This memo reports density and minimum optical phonon frequency for 7 crystals that contain yttrium. All values come from PBE calculations in VASP.

| crystal | structure | density (g/cm³) | min. optical phonon at Γ (cm⁻¹) |
|---|---|---|---|
| YAlIn2N4 | I4/mmm | 6.7 | -295.81 |
| YGa2N3 | Immm | 6.5 | -258.83 |
| YGaPbO4 | I4mm | 7.4 | -68.82 |
| LuYSe2F2 | R-3m | 6.1 | 41.48 |
| Y2Mg3As4 | P-43m | 3.5 | 70.88 |
| YAl3N4 | P3m1 | 3.8 | 77.55 |
| YScO3 | P3m1 | 4.8 | 148.51 |

In general, where the density is higher, the minimum optical phonon frequency is lower. Compare YScO3 and Y2Mg3As4. The density of YScO3 is higher, 4.8 g/cm³ against 3.5 g/cm³, yet its minimum optical phonon frequency of 148.51 cm⁻¹ is higher than the 70.88 cm⁻¹ of Y2Mg3As4. The density ranges from 3.5 g/cm³ for Y2Mg3As4 up to 7.4 g/cm³ for YGaPbO4. Negative numbers in the frequency column mark imaginary phonon modes, and an imaginary mode indicates that this form of the structure is not stable. Whether all of these crystals can be made lies outside what these calculations show, and some of them exist only on paper.